Listed here are 17 films that contain ruthenium together with their density of states near the Fermi level and surface energy, each value having been calculated at the PBE level in CP2K 2026.2.

| crystal | crystal structure | film | DOS within 0.2 eV of the Fermi level (states/eV per atom) | surface energy (J/m²) |
|---|---|---|---|---|
| Al2CuRu(110) | P4/mmm | 8.7 Å | 0.439 | 1.61 |
| PdRuSi4(11-20) | R-3m | 6.0 Å | 0.458 | 1.20 |
| RuO2(001) | rutile | 7.8 Å | 0.508 | 1.72 |
| LaPdRuSn2(100) | I-4m2 | 6.7 Å | 0.546 | 1.03 |
| Mg3Ru2(001) | P4_132 | 5.2 Å | 0.557 | 1.42 |
| Al4CoRu(11-20) | R-3m | 8.1 Å | 0.624 | 1.50 |
| RuMoN2(100) | Pnnm | 9.9 Å | 0.657 | 1.02 |
| LaRu2Si2(101) | I4/mmm | 3.9 Å | 0.703 | 1.92 |
| VRuN(100) | I-4m2 | 4.0 Å | 0.921 | 1.55 |
| RbRuMoAs2(100) | I-4m2 | 7.8 Å | 1.013 | 1.08 |
| TiRuSi(001) | Pnma | 3.6 Å | 1.027 | 2.27 |
| RuMo(11-20) | WC type | 5.5 Å | 1.182 | 2.68 |
| NiPtRu2(110) | P4mm | 5.7 Å | 1.290 | 2.53 |
| RhRu(001) | C2/m | 18.5 Å | 1.300 | 2.60 |
| NiRu5(100) | Pmn2_1 | 4.1 Å | 1.580 | 2.92 |
| Al2CoRu(110) | Heusler | 4.2 Å | 1.617 | 2.37 |
| IrRu(11-20) | WC type | 5.5 Å | 1.689 | 3.27 |

A higher surface energy is usually accompanied by a higher density of states near the Fermi level in this table. Not every pair follows the trend. Al2CuRu(110), whose surface energy is higher than that of RuMoN2(100) (1.61 J/m² versus 1.02 J/m²), has a density of states near the Fermi level of 0.439 states/eV per atom, which is lower than the 0.657 states/eV per atom found for RuMoN2(100). Similarly, whereas RuO2(001) has a higher surface energy than RbRuMoAs2(100) (1.72 J/m² and 1.08 J/m² respectively), the density of states near the Fermi level of RuO2(001) is lower than that of RbRuMoAs2(100), with values of 0.508 states/eV per atom and 1.013 states/eV per atom. Among the crystals in the table, IrRu(11-20) has the highest density of states near the Fermi level, at 1.689 states/eV per atom, while Al2CuRu(110) has the lowest, at 0.439 states/eV per atom.